**Worked example: formation energy and lattice parameter a of crystals of space group P4_2/mnm that contain arsenic**

We start from a table of 17 crystals of space group P4_2/mnm that contain arsenic. The columns give the formation energy and lattice parameter a, which were obtained from PBE calculations run in VASP 6.6.1. Note the difference in kind here: the mean atomic mass comes from the formula alone, not from the calculations.

```
crystal   formation energy (eV/atom)  mean atomic mass (u)  a (Å)
LaNi4As2                       −0.58                 74.79   7.45
TbFe4As2                       −0.43                 76.02   7.26
YFe4As2                        −0.43                 66.02   7.25
LuMn4As2                       −0.40                 77.80   7.24
DyNi4As2                       −0.63                 78.16   7.23
ErNi4As2                       −0.62                 78.84   7.20
TmFe4As2                       −0.43                 77.45   7.19
LuNi4As2                       −0.61                 79.94   7.17
ScNi4As2                       −0.58                 61.37   7.08
ZrNi4As2                       −0.55                 67.98   7.08
HfNi4As2                       −0.50                 80.44   7.04
ZrFe4As2                       −0.40                 66.35   7.03
VNi4As2                        −0.21                 62.22   6.99
HfFe4As2                       −0.34                 78.82   6.99
ScCr4As2                       −0.27                 57.54   6.98
TaNi4As2                       −0.25                 80.80   6.98
CrFe4As2                        0.02                 60.75   6.87
```

The largest lattice parameter a in the table belongs to LaNi4As2 (7.45 Å). The smallest belongs to CrFe4As2 (6.87 Å). As a rule, a larger lattice parameter a tends to come with a lower formation energy in this table, though not in every case. Compare TbFe4As2 and LuNi4As2. TbFe4As2 has the larger lattice parameter a, 7.26 Å against 7.17 Å. But its formation energy, −0.43 eV/atom, is higher than the −0.61 eV/atom of LuNi4As2. A further exception is found with LuMn4As2 and ScNi4As2. Of the two, LuMn4As2 has the larger lattice parameter a, 7.24 Å compared with 7.08 Å for ScNi4As2, but its formation energy is higher, at −0.40 eV/atom against −0.58 eV/atom.